**Computed volume per atom and band gap of selected crystals with the half-Heusler structure**

Calculated values of volume per atom and band gap for 11 crystals with the half-Heusler structure follow. Method: PBE+D3. Program: CP2K. With PBE+D3, calculated band gaps tend to come out smaller than in experiment.

```
crystal  volume per atom (Å³)  band gap (eV)
ZnAlC                   12.17          0.000
AlGaC                   13.90          0.000
AlInC                   16.65          0.000
LiAgS                   17.17          0.551
NaLiSe                  21.87          2.534
MgAuSn                  22.75          0.000
BaIF                    36.60          4.717
KNaTe                   39.54          1.964
BaICl                   40.93          4.526
BaIBr                   43.24          4.130
RbNaTe                  43.39          1.833
```

Range of the volume per atom: from 12.17 Å³ for ZnAlC to 43.39 Å³ for RbNaTe. Where the band gap is larger, the volume per atom is usually larger too. One case against the trend: for BaIF the band gap is 4.717 eV and the volume per atom is 36.60 Å³, for RbNaTe the band gap is 1.833 eV and the volume per atom is 43.39 Å³. The larger band gap here comes with the smaller volume per atom. Mean volume per atom: 14.24 Å³ for the 3 crystals that contain carbon, 33.19 Å³ for the rest. BaIF 36.60 Å³, BaICl 40.93 Å³, BaIBr 43.24 Å³: one element replaced down the group, the volume per atom up at each step.